We start with 19 crystals of space group Fm-3m. Their band gaps were calculated with PBE0@PBE in GPAW, and the table shows the results. Keep in mind that a different method, PBEsol, was used to relax the crystal structures before these calculations were done. The mean atomic mass was not obtained from the calculations but simply worked out from each formula.

```
crystal	mean atomic mass (u)	band gap (eV)
Li3Sb	35.6	1.832
Li2TaNbO6	38.4	4.511
Cs2SiF6	45.3	10.233
Na2ReCl6	49.4	3.186
Cs2GeF6	50.3	9.443
Cs2NaAlCl6	52.8	6.344
Cs3AlF6	54.0	9.580
Cs2SnF6	55.4	8.891
SrZr2PbO6	57.3	5.201
Cs2LiYCl6	57.4	7.312
Ba2ZrSnO6	58.1	6.794
MgAg6Cl8	63.7	3.407
Cs2CdPbF6	69.9	5.821
SrHf2PbO6	74.8	5.341
Rb2SnBr6	85.5	2.979
Cs2NaYBr6	85.7	6.457
Cs2LiBiBr6	96.1	4.383
Cs2CdPbBr6	106.5	3.218
Cs2ZrI6	124.3	3.676
```

Cs2SiF6 stands out with the largest band gap in the table (10.233 eV), while the smallest band gap belongs to Li3Sb (1.832 eV). If you compare the band gap with the mean atomic mass crystal by crystal, no clear trend appears. The series Cs2SiF6 10.233 eV, Cs2GeF6 9.443 eV, Cs2SnF6 8.891 eV shows a group trend: as the element that changes moves down its group, the band gap drops step by step. If we separate out the 5 crystals that contain fluorine, their band gap averages 8.794 eV, against 4.617 eV for the others.